## Formation energy and mean nearest-neighbour distance of crystals that contain gallium: calculated values

This table contains 15 crystals that contain gallium. For each, the formation energy and mean nearest-neighbour distance were calculated with LDA in SIESTA.

\begin{tabular}{lrr}
\hline
crystal & formation energy (eV/atom) & mean nearest-neighbour distance (Å) \\
\hline
AlGaHgSe2 (C2/m) & -0.3822 & 2.669 \\
Al2Ga3InN6 (P3m1) & -1.1038 & 1.921 \\
Ga2Sb2As3P (Pm) & -0.0544 & 2.453 \\
GaInAsN (Pm) & -0.1442 & 2.153 \\
Sc2AlGaInN5 (Imm2) & -1.4608 & 2.121 \\
Ga2In2AsN3 (Pmm2) & -0.3294 & 2.101 \\
AlGaIn4P6 (Cm) & -0.2882 & 2.451 \\
GaInN2 (P3m1) & -0.5627 & 1.983 \\
AlGaIn4As6 (Cm) & -0.2756 & 2.542 \\
AlGa2Sb2As (P3m1) & -0.2147 & 2.538 \\
AlGaO3 (R3c) & -2.8707 & 1.869 \\
AlGaIn4N6 (Cm) & -0.6435 & 2.033 \\
AlGaSbP (Pm) & -0.2507 & 2.453 \\
Al3GaIn2N6 (Cm) & -1.1907 & 1.928 \\
AgGaS2 (P-6m2) & -0.1712 & 2.349 \\
\hline
\end{tabular}

The formation energy is highest for Ga2Sb2As3P, at −0.0544 eV/atom, and lowest for AlGaO3, at −2.8707 eV/atom. Ordering the crystals by mean nearest-neighbour distance shows that the formation energy is generally higher where the mean nearest-neighbour distance is larger. AlGaHgSe2 and GaInAsN depart from this tendency. The mean nearest-neighbour distance of AlGaHgSe2 is larger (2.669 Å against 2.153 Å), but its formation energy is lower (−0.3822 eV/atom against −0.1442 eV/atom). The mean nearest-neighbour distance of Sc2AlGaInN5, 2.121 Å, is close to that of Ga2In2AsN3, 2.101 Å. Their formation energies differ clearly: −1.4608 eV/atom against −0.3294 eV/atom.